# Distance to the site's neighbours and change in volume per atom of point defects in crystals that contain antimony

The table lists 8 point defects in crystals that contain antimony. For each one it gives the distance to the site's neighbours and change in volume per atom. All values were calculated with MACE-MPA-0 in MACE 0.3.16.

```json
[
  {"crystal": "AlIn5Sb4N2", "crystal structure": "Pm", "defect": "20% Ge", "mean distance to neighbours (Å)": 1.914, "change in volume (%)": -1.6},
  {"crystal": "GaBSb2", "crystal structure": "R3m", "defect": "12.5% Ge", "mean distance to neighbours (Å)": 2.350, "change in volume (%)": -3.5},
  {"crystal": "BaSrCa2Sb2O", "crystal structure": "I4mm", "defect": "N-doped, cell of 35 atoms", "mean distance to neighbours (Å)": 2.466, "change in volume (%)": 0.0},
  {"crystal": "Ga2SbP", "crystal structure": "P-4m2", "defect": "25% Sn", "mean distance to neighbours (Å)": 2.626, "change in volume (%)": -0.3},
  {"crystal": "Al4GaSb5", "crystal structure": "Imm2", "defect": "10% Te", "mean distance to neighbours (Å)": 2.768, "change in volume (%)": -0.3},
  {"crystal": "GaInSbAs", "crystal structure": "P3m1", "defect": "Pb-doped, cell of 32 atoms", "mean distance to neighbours (Å)": 2.855, "change in volume (%)": 0.7},
  {"crystal": "Hf2CuSb3", "crystal structure": "P-4m2", "defect": "Pb-doped, cell of 24 atoms", "mean distance to neighbours (Å)": 2.994, "change in volume (%)": 2.9},
  {"crystal": "Nb3Sb", "crystal structure": "P4_2/mmc", "defect": "Zr-doped, −2.4% biaxial strain in the (001) plane, cell of 32 atoms", "mean distance to neighbours (Å)": 3.077, "change in volume (%)": 0.4}
]
```

Of all crystals in the table, Zr-doped Nb3Sb has the largest distance to the site's neighbours (3.077 Å). AlIn5Sb4N2 with 20% Ge has the smallest distance to the site's neighbours (1.914 Å). Crystals with a larger change in volume per atom tend to have a larger distance to the site's neighbours as well. Compare N-doped BaSrCa2Sb2O (change in volume per atom 0.0 %, distance to the site's neighbours 2.466 Å) with Al4GaSb5 with 10% Te (change in volume per atom -0.3 %, distance to the site's neighbours 2.768 Å). N-doped BaSrCa2Sb2O has the larger change in volume per atom, yet the smaller distance to the site's neighbours.